# Crystals that contain indium: calculated electronic permittivity and shear modulus

I ran PBE calculations in VASP for 10 crystals that contain indium, and the table gives the resulting electronic permittivity and shear modulus.

\begin{tabular}{lrr}
\hline
crystal & electronic relative permittivity & shear modulus (GPa) \\
\hline
Sc4InN5 (I4/m) & 9.956 & 131.6 \\
Al3InN4 (P-43m) & 5.354 & 96.6 \\
Ba2TaInO6 (P4/mmm) & 4.901 & 79.0 \\
In2SiGeO7 (Cm) & 3.700 & 50.6 \\
Al3Ga2InP6 (P31m) & 9.301 & 44.2 \\
Sc2Al3In3N8 (Cmm2) & 6.388 & 60.5 \\
Sc5InN6 (C2/m) & 9.973 & 135.2 \\
Sc2InN3 (P-3m1) & 9.552 & 114.5 \\
LiInO2 (Cmmm) & 3.927 & 18.3 \\
Sc2AlInN4 (P2/m) & 8.521 & 117.9 \\
\hline
\end{tabular}

Crystals with a higher electronic permittivity mostly had a higher shear modulus as well. This did not hold for Al3Ga2InP6 compared with Al3InN4. With a higher electronic permittivity of 9.301 against 5.354, Al3Ga2InP6 still had a lower shear modulus, 44.2 GPa against 96.6 GPa. The shear modulus ranged from 18.3 GPa for LiInO2 up to 135.2 GPa for Sc5InN6.